For this table we took 9 crystals that contain caesium and ran r2SCAN calculations in VASP 6.6.1 to get their mean nearest-neighbour distance and formation energy.

\begin{tabular}{lrrr}
\hline
crystal & structure & mean nearest-neighbour distance (Å) & formation energy (eV/atom) \\
\hline
CsAsI4 & Cmmm & 3.017 & -0.7632 \\
CsO2 & I4/mmm & 1.878 & -0.8447 \\
CsAlTeS & Pmm2 & 2.664 & -0.9855 \\
Cs2O & rutile & 2.861 & -1.0538 \\
Cs2TeI6 & Fm-3m & 3.235 & -1.1117 \\
Cs2TaBr6 & Fm-3m & 2.853 & -1.6587 \\
CsK2NaCl4 & Amm2 & 3.020 & -2.0365 \\
CsNb2BiO7 & P4/mmm & 2.110 & -2.4720 \\
CsLiNb2O6 & P4/mmm & 2.175 & -2.5750 \\
\hline
\end{tabular}

Between formation energy and mean nearest-neighbour distance we found no clear relation in this table.